### A table of Poisson's ratio, transverse speed of sound, longitudinal speed of sound and lattice parameter c for crystals of space group C2

This table lists the Poisson's ratio, transverse speed of sound, longitudinal speed of sound and lattice parameter c of 6 crystals of space group C2. All values were calculated with r2SCAN in GPAW 26.7.0.

| crystal | Poisson's ratio | transverse speed of sound (km/s) | longitudinal speed of sound (km/s) | c (Å) |
|---|---|---|---|---|
| Cs2AlGaS4 | 0.30 | 1.56 | 2.927 | 5.8578 |
| Li2Ga2TeSe3 | 0.29 | 2.04 | 3.765 | 6.0720 |
| Li2Ga2TeS3 | 0.29 | 2.45 | 4.473 | 5.8961 |
| Cd2Ge2AsP3 | 0.28 | 2.77 | 5.006 | 5.8300 |
| Al3GaOs2 | 0.25 | 3.41 | 5.917 | 4.9881 |
| Al3GaRu2 | 0.25 | 3.96 | 6.861 | 4.9733 |

Which crystal has the highest transverse speed of sound? It is Al3GaRu2, at 3.96 km/s. The lowest belongs to Cs2AlGaS4, at 1.56 km/s. Here the match is complete. The order by longitudinal speed of sound and the order by transverse speed of sound are the same, crystal for crystal.